Data: electron–phonon coupling constant and mean nearest-neighbour distance of 9 crystals that contain vanadium, each value calculated in the unnamed code with r2SCAN.

```
crystal	structure	electron–phonon coupling λ	mean nearest-neighbour distance (Å)
VRh3	P6_3/mmc	0.312	2.64
V2W	cubic Laves	0.316	2.60
V3Mo2	R-3m	0.405	2.60
V3Pd2	I4/mmm	0.427	2.57
V2Al	I4/mmm	0.429	2.56
VMoSiC	P3m1	0.823	2.24
VW2CN2	Amm2	0.389	2.14
Ta3VN2	P3m1	0.597	2.12
Ti2VC3	Immm	0.558	2.12
```

Highest value of electron–phonon coupling constant: VMoSiC, 0.823. Lowest value: VRh3, 0.312. Crystals with a larger mean nearest-neighbour distance mostly have a smaller electron–phonon coupling constant.

Compare V3Pd2 with VW2CN2: the mean nearest-neighbour distance is 2.57 Å and 2.14 Å, so V3Pd2 has the larger mean nearest-neighbour distance. The electron–phonon coupling constant of V3Pd2 (0.427) is nevertheless larger than that of VW2CN2 (0.389). The same deviation also occurs for VMoSiC and Ti2VC3. With 2.24 Å, VMoSiC has the larger mean nearest-neighbour distance of the two (Ti2VC3: 2.12 Å), yet its electron–phonon coupling constant of 0.823 is larger than the 0.558 of Ti2VC3. Mean electron–phonon coupling constant: 0.590 for the 3 crystals that contain carbon, 0.414 for the rest. VW2CN2 and Ta3VN2 have nearly the same mean nearest-neighbour distance (2.14 Å and 2.12 Å) but clearly different values of electron–phonon coupling constant (0.389 and 0.597).